We start with 9 crystals of space group P2_1/m that contain nickel. Their density and volume per atom were calculated with PBEsol in VASP 6.6.1, and the table shows the results.

\begin{tabular}{lrr}
\hline
crystal & density (g/cm³) & volume per atom (Å³) \\
\hline
CoNiSiGe & 7.37 & 12.304 \\
Co2NiPd & 10.17 & 11.556 \\
Hf2NiPtSi2 & 12.31 & 14.997 \\
Al2Ni & 4.68 & 13.326 \\
Ti2NiPtSi2 & 8.21 & 13.683 \\
VNiTe4 & 7.22 & 23.782 \\
Ta2NiPtSi2 & 13.26 & 14.020 \\
CoNi2PtSi4 & 8.00 & 12.555 \\
ZrTi2FeNi2 & 7.14 & 13.957 \\
\hline
\end{tabular}

The density ranges from 4.68 g/cm³ for Al2Ni up to 13.26 g/cm³ for Ta2NiPtSi2. We looked for a connection between volume per atom and density in these data but found none that is clear. To obtain a density, we divide the mean atomic mass by the volume per atom. For a mass in u and a volume in Å³, a factor of 1.6605 converts the result to g/cm³. In volume per atom, Ta2NiPtSi2 and ZrTi2FeNi2 hardly differ (14.020 Å³ and 13.957 Å³). In density, on the other hand, they are clearly different (13.26 g/cm³ and 7.14 g/cm³). Taking the mean density of the 4 crystals that contain platinum gives 10.45 g/cm³, and the same mean for all the others gives 7.32 g/cm³.